PBEsol calculations in Quantum ESPRESSO gave the mean nearest-neighbour distance, density and formation energy listed here for 10 crystals of space group P4mm.

\begin{tabular}{lrrr}
\hline
crystal & mean nearest-neighbour distance (Å) & density (g/cm³) & formation energy (eV/atom) \\
\hline
TaCuW2 & 2.682 & 16.803 & 0.139 \\
AlCoNiPt & 2.471 & 11.615 & -0.310 \\
Fe5Co6CuPt2 & 2.430 & 11.148 & -0.024 \\
MnFeNi9Pt & 2.471 & 10.450 & -0.073 \\
Ru4AsP & 2.300 & 10.135 & -0.115 \\
CdSnTeSe & 2.863 & 6.810 & -0.351 \\
Sr2HfTiO6 & 2.079 & 6.392 & -3.353 \\
BaSrTiNbO6 & 2.140 & 6.007 & -3.122 \\
Mg2ZnCdSe4 & 2.683 & 5.519 & -0.821 \\
LiNbS3 & 2.327 & 2.700 & -0.849 \\
\hline
\end{tabular}

TaCuW2 has the highest formation energy in the table, 0.139 eV/atom, and Sr2HfTiO6 the lowest formation energy, −3.353 eV/atom. In most cases, a crystal with a higher formation energy also has a higher density. Not all crystals follow this. MnFeNi9Pt has a higher formation energy than AlCoNiPt (−0.073 eV/atom against −0.310 eV/atom) but a lower density (10.450 g/cm³ against 11.615 g/cm³).